## Crystals that contain gold: calculated density, volume per atom, minimum direct gap and formation energy

The table lists the density, volume per atom, minimum direct gap and formation energy of 8 crystals that contain gold, which we calculate with WC in SIESTA 5.4.2.

\begin{tabular}{lrrrr}
\hline
crystal & density (g/cm³) & volume per atom (Å³) & minimum direct gap (eV) & formation energy (eV/atom) \\
\hline
Li2AuAsS4 (P-42m) & 4.114 & 20.89 & 0.4 & -0.476 \\
NaSc2AuO4 (C2/m) & 5.603 & 13.85 & 2.8 & -2.622 \\
KAuS (Cmcm) & 5.617 & 26.42 & 2.3 & -0.739 \\
ZnAu2SiS4 (I-4) & 6.362 & 20.08 & 0.8 & -0.394 \\
CuAuI2 (P3m1) & 7.014 & 30.44 & 0.5 & -0.046 \\
Cu7AuO4 (P2/m) & 7.508 & 13.01 & 0.3 & -0.343 \\
ScAuSn (half-Heusler) & 8.970 & 22.25 & 1.3 & -0.779 \\
BaAu2O2 (I4\_1/amd) & 10.031 & 18.65 & 1.6 & -1.194 \\
\hline
\end{tabular}

We see formation energy and minimum direct gap move in opposite directions in most rows: a crystal with a higher formation energy usually has a smaller minimum direct gap. KAuS and ScAuSn go against this tendency. The formation energy of KAuS is higher (-0.739 eV/atom against -0.779 eV/atom), yet its minimum direct gap is larger (2.3 eV against 1.3 eV). CuAuI2 has the highest formation energy in the table, -0.046 eV/atom, and NaSc2AuO4 has the lowest formation energy, -2.622 eV/atom. Calculations like these cannot tell whether every listed crystal can be made, and some exist only on paper.